The calculations covered 9 crystals that contain phosphorus. They were done in GPAW with r2SCAN. The table records the mean nearest-neighbour distance and density for each.

| crystal | mean nearest-neighbour distance (Å) | density (g/cm³) |
|---|---|---|
| CaZrPI (R3m) | 2.80 | 4.7 |
| BiP3Te4Se2 (Imm2) | 2.79 | 6.3 |
| Al6As5P (Pm) | 2.43 | 3.5 |
| In2AsP (P4/mmm) | 2.79 | 6.4 |
| CaCuP (P6_3/mmc) | 2.56 | 4.0 |
| In3AsP2 (P3m1) | 2.57 | 5.0 |
| AlIn2SbP2 (I-4m2) | 2.53 | 4.6 |
| NaPF6 (Fm-3m) | 1.70 | 2.4 |
| Zn2PI (P3m1) | 2.40 | 4.6 |

We saw a tendency in the table. Where the mean nearest-neighbour distance was larger, the density was mostly higher too. The tendency failed for CaZrPI and BiP3Te4Se2. CaZrPI had a larger mean nearest-neighbour distance (2.80 Å against 2.79 Å). But its density of 4.7 g/cm³ was lower than the 6.3 g/cm³ of BiP3Te4Se2. The mean density was 5.3 g/cm³ for the 3 crystals that contain indium. It was 4.2 g/cm³ for all other crystals. Of all the crystals, In2AsP reached the highest density: 6.4 g/cm³. NaPF6 had the lowest density: 2.4 g/cm³. CaZrPI and In2AsP had nearly the same mean nearest-neighbour distance, 2.80 Å and 2.79 Å. Their density differed clearly: 4.7 g/cm³ against 6.4 g/cm³.